Computed maximum zone-centre phonon frequency without LO shift, transverse speed of sound and longitudinal speed of sound for a set of crystals that contain manganese

The following values of maximum zone-centre phonon frequency without LO shift, transverse speed of sound and longitudinal speed of sound for 12 crystals that contain manganese are calculated, not measured. The calculations used PET-OMat-S as implemented in UPET 0.3.1.

```
crystal,structure,"max. phonon at Γ, no LO shift (cm⁻¹)",transverse speed of sound (km/s),longitudinal speed of sound (km/s)
SrMnBiAs,I4/mmm,194.6,1.8,2.596
MnCoPt2B2,Cm,515.1,1.8,4.035
Mn3CuAg2,P3m1,241.6,2.1,3.979
EuMnO2,R-3m,395.2,2.4,4.834
MnNiSb6,C2/m,269.9,2.5,4.148
Sr3VMnO8,R3m,864.0,2.7,5.195
MnCoRhGe,F-43m,244.5,2.7,5.390
Mn2Pd,P-3m1,249.1,2.7,4.382
MnCo2Ni4Pd,Pmm2,269.1,3.0,5.431
VMn4Cr2W,R-3m,260.6,3.2,6.041
Mn2CrCo,Pmm2,308.8,3.4,6.503
MnSnO4,Cmmm,710.5,3.6,6.835
```

The transverse speed of sound and the longitudinal speed of sound tend to go up and down together across the table. The tendency does not hold for MnCoPt2B2 and Mn3CuAg2. Although MnCoPt2B2 has a higher longitudinal speed of sound (4.035 km/s, against 3.979 km/s for Mn3CuAg2), its transverse speed of sound of 1.8 km/s is lower than the 2.1 km/s of Mn3CuAg2.